Calculations with MACE-MPA-0 in MACE give the substitution energy and distance to the site's neighbours of the 12 chlorine-doped crystals shown in the table.

```
crystal   crystal structure                             defect  substitution energy (eV)  mean distance to neighbours (Å)
Cd4TeSe3             P4/mmm         Cl-doped, cell of 32 atoms                    -1.440                            2.975
Cd4Te3Se               Pmm2         Cl-doped, cell of 32 atoms                    -0.016                            2.953
Sn2TeS3                Ima2         Cl-doped, cell of 24 atoms                    -0.838                            2.896
AlCuSe2               I-42d         Cl-doped, cell of 32 atoms                     0.443                            2.836
GeS                       –  Cl-doped, sheet, cell of 32 atoms                    -0.104                            2.771
Hf2S               P6_3/mmc         Cl-doped, cell of 24 atoms                     1.271                            2.724
HfTiSbP              P6_3mc         Cl-doped, cell of 32 atoms                     2.008                            2.640
HfTiS4                   Pc         Cl-doped, cell of 24 atoms                    -0.808                            2.616
ZrHf5N6                P2/m         Cl-doped, cell of 24 atoms                     4.620                            2.474
Hf2TiN3                Immm         Cl-doped, cell of 30 atoms                     4.380                            2.442
NbAlO4                 Pbcn         Cl-doped, cell of 48 atoms                     2.443                            2.403
Si2N2O               Cmc2_1         Cl-doped, cell of 30 atoms                     4.077                            2.154
```

In most cases the substitution energy is lower where the distance to the site's neighbours is larger. The tendency does not hold for Cl-doped AlCuSe2 and Cl-doped HfTiS4: the distance to the site's neighbours of Cl-doped AlCuSe2 is larger (2.836 Å against 2.616 Å), while its substitution energy is higher (0.443 eV against -0.808 eV). The 3 crystals that contain nitrogen have a mean distance to the site's neighbours of 2.357 Å, the others one of 2.757 Å. The distance to the site's neighbours ranges from 2.154 Å for Cl-doped Si2N2O to 2.975 Å for Cl-doped Cd4TeSe3. The distance to the site's neighbours of Cl-doped HfTiSbP (2.640 Å) is close to that of Cl-doped HfTiS4 (2.616 Å), while the substitution energy is 2.008 eV and -0.808 eV respectively. The energies refer to neutral defects and to the exchange of atoms with the pure elements.